## Crystals that contain oxygen, calculated minimum direct gap and effective hole mass

The table lists minimum direct gap and effective hole mass for 9 crystals that contain oxygen, calculated with r2SCAN+rVV10 in VASP. Geometries come from a prior relaxation with rev-vdW-DF2. Unlike the other columns, the mean atomic mass is taken from the formula.

```
crystal    structure  mean atomic mass (u)  minimum direct gap (eV)  hole mass (mₑ)
Tl2O            R-3m                 141.6                    0.789           0.229
CdPb3O4         P4mm                  99.8                    1.905           0.881
Sr2Pb2SO3       Fmm2                  83.7                    0.839           0.329
TaAlPb2O6     P4/mmm                  71.8                    1.827           0.506
MgGeSn4O6       P4mm                  55.6                    1.092           1.667
WMo2O6          P3m1                  52.4                    1.434           0.523
WMoO6         Pmn2_1                  47.0                    2.469           1.732
MgSnO2          P4mm                  43.8                    2.420           1.677
Zn2GeO3         P3m1                  41.9                    1.222           1.857
```

A larger effective hole mass tends to go with a lower mean atomic mass, with some exceptions. CdPb3O4 is an exception: its effective hole mass is larger than that of TaAlPb2O6 (0.881 mₑ against 0.506 mₑ), yet its mean atomic mass is higher (99.8 u against 71.8 u). The mean effective hole mass is 0.572 mₑ among the 3 crystals that contain lead and 1.281 mₑ among the others.